**Computed band gap, density and formation energy, crystals that contain oxygen**

This table holds band gap, density and formation energy of 9 crystals that contain oxygen, all worked out by calculation in GPAW 26.7.0 with LDA.

```
crystal	structure	band gap (eV)	density (g/cm³)	formation energy (eV/atom)
RhO2	fluorite	0.000	8.019	-0.84
TiSiN2O	Cc	2.550	2.875	-1.93
Ga2O3	C2/m	2.092	5.873	-2.14
SiGe2SnO8	Imm2	2.005	6.135	-2.23
TiAlBi2O6	I4/m	0.000	8.823	-2.37
Si3SnO8	Pmmm	3.433	5.210	-2.65
AlGaO3	C2/m	3.369	4.814	-2.74
Sr2TiSnO6	Pmm2	2.160	5.942	-3.05
Ca2ScTaO6	P4/mmm	1.892	5.398	-3.42
```

Of the crystals listed, TiAlBi2O6 has the highest density (8.823 g/cm³). The lowest belongs to TiSiN2O (2.875 g/cm³). A higher density tends to go with a smaller band gap, though not in every case. Si3SnO8 and TiSiN2O are an exception. The density of Si3SnO8, 5.210 g/cm³, exceeds that of TiSiN2O, 2.875 g/cm³, yet the band gap of Si3SnO8 is larger: 3.433 eV against 2.550 eV. The same holds for Sr2TiSnO6 compared with Ca2ScTaO6. The density of Sr2TiSnO6, 5.942 g/cm³, is higher than the 5.398 g/cm³ of Ca2ScTaO6, yet its band gap, 2.160 eV, is larger than 1.892 eV. Mean density: 4.740 g/cm³ for the 3 crystals that contain silicon, 6.478 g/cm³ for the rest. Whether every one of these crystals can actually be made is not something these calculations reveal. Some are known only on paper.